Listed below are 9 crystals that contain selenium together with their band gaps, as obtained from calculations with PBE0 in PySCF 2.15.1. The crystal structures had been relaxed with PBE+D3(BJ) beforehand. Mean atomic masses are also listed. They follow from the formula of each crystal rather than from the calculations.

```
crystal	structure	mean atomic mass (u)	band gap (eV)
SiSe2	Ibam	62	2.966
SeS	C2	56	2.475
Ga4TeSe2S	P3m1	75	1.915
ZrSnSeS3	P3m1	64	1.776
Mo2TeSe2S	P3m1	85	1.557
In4TeSe2S	P3m1	97	1.543
ZrSe2	CdI2 type	83	1.304
Bi2Se3	R-3m	131	1.071
TaSbSe5	Pm	100	0.301
```

- The largest band gap in the table belongs to SiSe2 (2.966 eV), whereas the smallest band gap is found for TaSbSe5 (0.301 eV).
- Ordering the crystals by band gap shows that the mean atomic mass mostly runs the other way. Those with a larger band gap usually have a lower mean atomic mass.
- The trend does not hold for all pairs. The band gap of SiSe2 is larger than that of SeS (2.966 eV against 2.475 eV), but its mean atomic mass is higher (62 u against 56 u).